## Calculated values of maximum shift of a host atom, outward shift of the neighbours and defect formation energy for point defects in crystals that contain cadmium

Here I collect 10 point defects in crystals that contain cadmium and give their maximum shift of a host atom, outward shift of the neighbours and defect formation energy, each calculated with MACE-MPA-0 using MACE 0.3.16.

| crystal | crystal structure | defect | max. shift of a host atom (Å) | mean outward shift of neighbours (Å) | defect formation energy (eV) |
|---|---|---|---|---|---|
| CdSnAsP | R3m | Sn vacancy, cell of 27 atoms | 2.503 | -0.8 | 1.196 |
| ZnCdTe2 | R3m | Cd-on-Te antisite (next to 3 Cd and 1 Zn), −3% biaxial strain in the (0001) plane, cell of 28 atoms | 0.705 | -0.2 | 1.219 |
| MgZn4CdO6 | P3m1 | Zn vacancy (site 3 of 4), cell of 35 atoms | 0.437 | 0.3 | 4.288 |
| Ga2CdO4 | spinel | Ga vacancy, cell of 27 atoms | 0.310 | 0.3 | 8.716 |
| Zn3Cd3SeS5 | Cm | Zn vacancy (site 1 of 3), cell of 23 atoms | 0.411 | 0.0 | 2.816 |
| CdSe | zinc blende | Cd vacancy, cell of 31 atoms | 0.172 | -0.2 | 0.675 |
| Cd2SnO4 | Pbam | O vacancy (4-fold site), cell of 27 atoms | 0.189 | 0.1 | 3.898 |
| MgCdSiSnO6 | R3 | Cd-on-Sn antisite, cell of 70 atoms | 0.225 | 0.1 | 3.552 |
| Cd2Hg2Te3Se | R3m | Cd vacancy (next to 4 Te), cell of 31 atoms | 0.230 | -0.2 | 1.501 |
| Ti4AlCdC2 | P-6m2 | C-on-Al antisite, cell of 32 atoms | 0.173 | -0.1 | 3.450 |

I find the highest defect formation energy for the Ga vacancy in Ga2CdO4, 8.716 eV, and the lowest for the Cd vacancy in CdSe, 0.675 eV. As a tendency, the outward shift of the neighbours and the defect formation energy rise together in this table. The tendency does not hold for the Zn vacancy in Zn3Cd3SeS5 and the C-on-Al antisite in Ti4AlCdC2. The outward shift of the neighbours of the Zn vacancy in Zn3Cd3SeS5 is 0.0 Å and that of the C-on-Al antisite in Ti4AlCdC2 is -0.1 Å, but the defect formation energy of the Zn vacancy in Zn3Cd3SeS5, 2.816 eV, is lower than the 3.450 eV of the C-on-Al antisite in Ti4AlCdC2. If I take the 4 crystals that contain oxygen, their defect formation energies average 5.114 eV. For the rest of the table the average is 1.809 eV. Each defect is neutral, and its energy is taken relative to the pure elements with which atoms are exchanged.